Table of maximum gap near the Fermi level and maximum atomic spin moment for point defects in crystals that contain oxygen

I ran LDA calculations in CP2K for 14 point defects in crystals that contain oxygen, and the table collects the resulting maximum gap near the Fermi level and maximum atomic spin moment. For the structures themselves, a relaxation with PBE was done first, and these calculations start from it.

```
crystal	crystal structure	defect	max. gap near the Fermi level (eV)	max. spin moment of an atom (μB)
ZnAl2O4	spinel	Zn vacancy, cell of 27 atoms	3.56	0.45
Sc2O3	R-3c	25% Pb	2.75	0.30
Ti4Bi2O11	C2/m	Si-doped, cell of 34 atoms	1.71	0.71
BiFeO3	R3c	Bi-on-Fe antisite, cell of 30 atoms	0.47	3.91
MnO	R-3m	Mn vacancy, cell of 27 atoms	0.66	4.62
Al2O3	R3m	Ge-doped, cell of 35 atoms	2.52	0.54
AlGaIn2O6	R3	Hg-doped, cell of 40 atoms	0.93	0.11
LaYAl2O6	R32	Ti-doped, cell of 40 atoms	2.50	1.04
AlGaO3	R-3	12.5% Zn	3.17	0.12
SiGe3O8	P2/m	3.12% N	1.04	0.82
Mg2ZnO3	P-3m1	Zn vacancy, cell of 23 atoms	2.98	0.26
SiO2	P4_12_12	Sb-doped, cell of 24 atoms	3.24	0.44
Y2SiGeO7	Cm	Cl-doped, cell of 33 atoms	2.60	0.51
TiMnO3	R-3	Mn-on-Ti antisite, cell of 40 atoms	0.70	4.60
```

Crystals with a larger maximum gap near the Fermi level tend to have a smaller maximum atomic spin moment, though this is a tendency rather than a strict rule. The Zn vacancy in ZnAl2O4 goes against this. Its maximum gap near the Fermi level is larger than that of Hg-doped AlGaIn2O6 (3.56 eV against 0.93 eV), yet its maximum atomic spin moment is larger (0.45 μB against 0.11 μB). At the top end of the maximum gap near the Fermi level column sits the Zn vacancy in ZnAl2O4 with 3.56 eV. At the bottom end sits the Bi-on-Fe antisite in BiFeO3 with 0.47 eV.